The table below gives the minimum direct gap and maximum atomic spin moment of 6 crystals that contain oxygen, as calculated with PBEsol in GPAW. The crystal structures had previously been relaxed with PBE, and these calculations were made on the relaxed structures.

| crystal | minimum direct gap (eV) | max. spin moment of an atom (μB) |
|---|---|---|
| Fe2SnPbO6 (R3) | 0.49 | 3.71 |
| MnAlO3 (P-1) | 1.31 | 3.46 |
| SrZrFe2O6 (R32) | 0.91 | 3.68 |
| LaCrO3 (R-3c) | 1.35 | 2.49 |
| LuCrO3 (R-3c) | 1.55 | 2.51 |
| Mn2SO (R-3m) | 0.96 | 4.02 |

Crystals with a larger minimum direct gap tend, on the whole, to have a smaller maximum atomic spin moment. The tendency does not hold for LuCrO3 and LaCrO3. With a minimum direct gap of 1.55 eV, LuCrO3 lies above LaCrO3 at 1.35 eV, yet the maximum atomic spin moment of LuCrO3 is larger, with 2.51 μB against 2.49 μB. At the upper end of the range in maximum atomic spin moment stands Mn2SO, with 4.02 μB. At the lower end stands LaCrO3, with 2.49 μB.